## Bulk modulus, lattice parameter a and maximum zone-centre phonon frequency without LO shift in crystals with the half-Heusler structure, calculated values

This entry gives bulk modulus, lattice parameter a and maximum zone-centre phonon frequency without LO shift for 21 crystals with the half-Heusler structure. The values come from PET-OMat-S calculations in UPET 0.3.1.

| crystal | bulk modulus (GPa) | a (Å) | max. phonon at Γ, no LO shift (cm⁻¹) |
|---|---|---|---|
| VNiSi | 158 | 5.47 | 334.4 |
| TaNiSi | 197 | 5.66 | 302.6 |
| NbNiSi | 181 | 5.67 | 296.2 |
| TaAlPt | 165 | 6.06 | 284.5 |
| GaCuSi | 84 | 5.79 | 270.0 |
| CuPtIr | 192 | 5.74 | 265.8 |
| NiCuPt | 149 | 5.62 | 259.0 |
| ZrCoAs | 133 | 5.84 | 245.5 |
| HfAlPd | 108 | 6.20 | 225.0 |
| HfNiSn | 132 | 6.10 | 220.7 |
| ScPtSb | 108 | 6.39 | 217.2 |
| ZnCuP | 89 | 5.67 | 214.2 |
| VOsSb | 142 | 6.09 | 195.8 |
| TaGaPt | 166 | 6.06 | 194.0 |
| ZrGaAu | 120 | 6.30 | 188.2 |
| TaInPt | 156 | 6.26 | 180.2 |
| LaNiSb | 82 | 6.62 | 154.4 |
| YPtSn | 84 | 6.66 | 153.5 |
| CdCuSb | 70 | 6.37 | 142.6 |
| LuPtBi | 95 | 6.66 | 119.4 |
| BaSrSn | 22 | 8.25 | 96.5 |

The highest maximum zone-centre phonon frequency without LO shift is that of VNiSi, at 334.4 cm⁻¹. The lowest maximum zone-centre phonon frequency without LO shift is that of BaSrSn, at 96.5 cm⁻¹. Maximum zone-centre phonon frequency without LO shift and lattice parameter a tend to move in opposite directions. Where the maximum zone-centre phonon frequency without LO shift is higher, the lattice parameter a is mostly smaller.

TaAlPt goes against this: its maximum zone-centre phonon frequency without LO shift is higher than that of ZnCuP (284.5 cm⁻¹ against 214.2 cm⁻¹), yet its lattice parameter a is larger (6.06 Å against 5.67 Å). Down one group: TaAlPt 284.5 cm⁻¹, TaGaPt 194.0 cm⁻¹, TaInPt 180.2 cm⁻¹. The maximum zone-centre phonon frequency without LO shift falls at each step. Split the table by whether the crystals contain silicon. The 4 that do have a mean maximum zone-centre phonon frequency without LO shift of 300.8 cm⁻¹. The others average 197.4 cm⁻¹.